Here are 10 crystals that contain magnesium, each with its density, mean nearest-neighbour distance and bulk modulus as calculated by PET-OMat-S. The calculations were run in UPET.

| crystal | density (g/cm³) | mean nearest-neighbour distance (Å) | bulk modulus (GPa) |
|---|---|---|---|
| GdMg2Pt9 (R-3m) | 15.1 | 2.756 | 164.4 |
| Mg8SiGe3 (Pm-3m) | 2.8 | 2.765 | 55.9 |
| MgMnPtO4 (Imma) | 6.7 | 2.005 | 130.5 |
| Ca3Gd2Mg3 (R-3m) | 3.3 | 3.249 | 26.4 |
| MgZn3Cd2O6 (Cm) | 5.4 | 2.034 | 110.5 |
| Mg2CdHgTe4 (Cm) | 5.1 | 2.832 | 35.1 |
| MgVPI (P4/mmm) | 4.5 | 2.727 | 58.9 |
| MgSiAs2 (Pna2_1) | 3.5 | 2.434 | 57.2 |
| Mg4TeSe2S (Pm) | 3.1 | 2.558 | 43.4 |
| MgZnHgTe3 (Imm2) | 5.6 | 2.766 | 36.5 |

The bulk modulus ranges from 26.4 GPa for Ca3Gd2Mg3 up to 164.4 GPa for GdMg2Pt9. There is a general tendency in the table for a larger mean nearest-neighbour distance to go along with a lower bulk modulus. The tendency does not hold everywhere. Compared with MgSiAs2, GdMg2Pt9 has a larger mean nearest-neighbour distance (2.756 Å against 2.434 Å) but a higher bulk modulus (164.4 GPa against 57.2 GPa). Although GdMg2Pt9 and Mg8SiGe3 share almost the same mean nearest-neighbour distance, 2.756 Å and 2.765 Å, the bulk modulus of GdMg2Pt9 is 164.4 GPa and that of Mg8SiGe3 is 55.9 GPa. On average, the bulk modulus is 38.3 GPa for the 3 crystals that contain tellurium and 86.3 GPa for the remaining ones.